### Table of Young's modulus and bulk modulus for crystals that contain magnesium

We calculated the Young's modulus and bulk modulus of 9 crystals that contain magnesium with MEAM in LAMMPS. The results are collected in the table.

```
crystal  structure  Young's modulus (GPa)  bulk modulus (GPa)
Mg5Al3        Amm2                     54                46.7
Li3Mg        Fm-3m                     16                16.3
YMg      CsCl type                     57                45.0
YMg          P-6m2                     53                38.7
LiMg2     P6_3/mmc                     25                25.1
Li5Mg3        Cmmm                     27                17.1
MgAl7        P-6m2                     74                68.6
MgAl          R-3m                     61                50.0
MgAl4         C2/m                     66                65.9
```

MgAl7 shows the highest bulk modulus in the table, 68.6 GPa, while Li3Mg shows the lowest, 16.3 GPa. As a tendency, the Young's modulus is higher for the crystals with a higher bulk modulus. The tendency fails for Mg5Al3 and YMg (CsCl type). Although Mg5Al3 has the higher bulk modulus, 46.7 GPa against 45.0 GPa, its Young's modulus of 54 GPa is lower than the 57 GPa of YMg (CsCl type). A mean bulk modulus of 19.5 GPa is found for the 3 crystals that contain lithium, against 52.5 GPa for the remaining ones.